Crystals of space group Pm, calculated mean nearest-neighbour distance, formation energy and density

Below are mean nearest-neighbour distance, formation energy and density of 20 crystals of space group Pm. We calculated them with UPET at the PET-MAD-S 1.6 level. Mean atomic masses were not calculated. They were taken from the formulas.

```
crystal         mean nearest-neighbour distance (Å)  mean atomic mass (u)  formation energy (eV/atom)  density (g/cm³)
Cu6MoSnS8                                      2.28                  53.3                      -0.473            4.712
MgZnCd6Hg2Te10                                 2.79                 122.1                      -0.554            5.891
ZrHfTi2Si2Ge2                                  2.57                  70.9                      -0.770            7.057
Pt4SiSn3                                       2.58                 145.6                      -0.532           13.094
Si4GeSn2C5                                     1.96                  40.2                       0.260            4.915
Al2GaInN4                                      1.93                  36.8                      -0.976            5.157
Al2InSbAs4                                     2.51                  73.8                      -0.257            4.620
Al12SbAs9P2                                    2.44                  49.2                      -0.589            3.553
TiSi2Ge3N8                                     1.78                  31.0                      -0.764            4.327
ZrSn2N4                                        2.04                  55.0                      -0.408            5.522
HfSi2N4                                        1.78                  41.5                      -1.253            5.741
Ti3Si3N8                                       1.78                  24.3                      -1.355            3.375
ZrHf3Si4                                       2.56                  92.4                      -0.891            8.958
ZrSi5Ge4C2                                     2.14                  45.5                       0.145            4.426
Si5SnAs8                                       2.38                  61.3                       0.109            4.206
TiNb5W2C4                                      2.15                  77.3                      -0.525            9.530
Cd2SeS                                         2.57                  84.0                      -0.795            5.161
Ga5InN6                                        1.96                  45.6                      -0.544            6.297
Pt8Si5Ge3                                      2.44                 119.9                      -0.606           12.734
Si4SnC3                                        1.86                  33.4                       0.585            4.130
```

We see no clear pattern between formation energy and density in this set.

Whether each of these crystals can be made is an open question here. These calculations do not answer it. Some have never been made.